# Table of computed ionisation energy, minimum direct gap and electron affinity for films that contain germanium

The table below lists the ionisation energy, minimum direct gap and electron affinity of 9 films that contain germanium. All values were calculated with PBE in CP2K. The crystal structures used in these calculations had previously been relaxed with PBEsol.

```
crystal         crystal structure              film  ionisation energy (eV)  minimum direct gap (eV)  electron affinity (eV)
Si2Ge5C(11-20)               P3m1             7.5 Å                     4.6                    0.552                    4.22
Ge3Te2S(010)                   Cm             6.1 Å                     4.6                    0.674                    4.12
SiGe(110)             zinc blende   7.9 Å, H-capped                     4.7                    1.368                    3.29
Si3Ge(100)                   C2/m  12.7 Å, H-capped                     4.7                    1.100                    3.74
Si2GeC(100)                Pmn2_1             8.5 Å                     4.9                    0.776                    4.55
Si5Ge(11-20)                 P3m1   3.9 Å, H-capped                     5.1                    2.181                    2.90
NaGeNO(100)                Pca2_1            11.2 Å                     5.5                    2.309                    3.25
ZnGeN2(11-20)                 R3m             6.4 Å                     5.6                    0.801                    4.87
GeSe2(110)                  I-42d            10.2 Å                     5.9                    1.378                    4.50
```

Among the crystals in the table, 5 contain silicon. Their mean ionisation energy is 4.8 eV, compared with 5.4 eV for the remainder. As a rule, though with some deviations, the crystals whose ionisation energy is higher are also those whose minimum direct gap is larger. A counterexample is provided by ZnGeN2(11-20) and SiGe(110). With an ionisation energy of 5.6 eV, ZnGeN2(11-20) exceeds the 4.7 eV of SiGe(110) in this respect, yet its minimum direct gap is smaller: 0.801 eV, as opposed to 1.368 eV for SiGe(110).